For 11 crystals that contain arsenic, the transverse speed of sound and volume per atom were calculated in UPET 0.3.1 at the PET-OMat-S level and are listed in the table.

| crystal | transverse speed of sound (km/s) | volume per atom (Å³) |
|---|---|---|
| In4SbAsP2 (Cm) | 2.233 | 29.6 |
| In2AsP (P-4m2) | 2.398 | 28.0 |
| Al2Ga3Sb3AsP (Cm) | 2.687 | 26.7 |
| Al6Sb3As2P (Pmm2) | 2.976 | 26.2 |
| Al3SbAs2 (P3m1) | 2.990 | 25.7 |
| Ga5As4P (R3m) | 2.863 | 23.2 |
| Al2AsP (Cm) | 3.776 | 22.2 |
| MgAs2P2 (P2_1/c) | 2.653 | 22.0 |
| TaAs (WC type) | 2.891 | 17.6 |
| TiAs (P6_3/mmc) | 3.424 | 17.5 |
| TaWMoAs3 (R3) | 3.092 | 16.8 |

- The transverse speed of sound is highest for Al2AsP and lowest for In4SbAsP2, with values of 3.776 km/s and 2.233 km/s.
- Sorting by volume per atom roughly reverses the order by transverse speed of sound: a larger volume per atom mostly goes with a lower transverse speed of sound.
- Al6Sb3As2P goes against this tendency. Its volume per atom is larger than that of MgAs2P2 (26.2 Å³ against 22.0 Å³), yet its transverse speed of sound is higher (2.976 km/s against 2.653 km/s).
- The same happens for Al3SbAs2 compared with TaAs. With 25.7 Å³ against 17.6 Å³, Al3SbAs2 has the larger volume per atom of the two, while its transverse speed of sound (2.990 km/s) is higher than that of TaAs (2.891 km/s).
- Similar volumes per atom do not imply similar transverse speeds of sound: Al2AsP and MgAs2P2 have volumes per atom of 22.2 Å³ and 22.0 Å³ but transverse speeds of sound of 3.776 km/s and 2.653 km/s.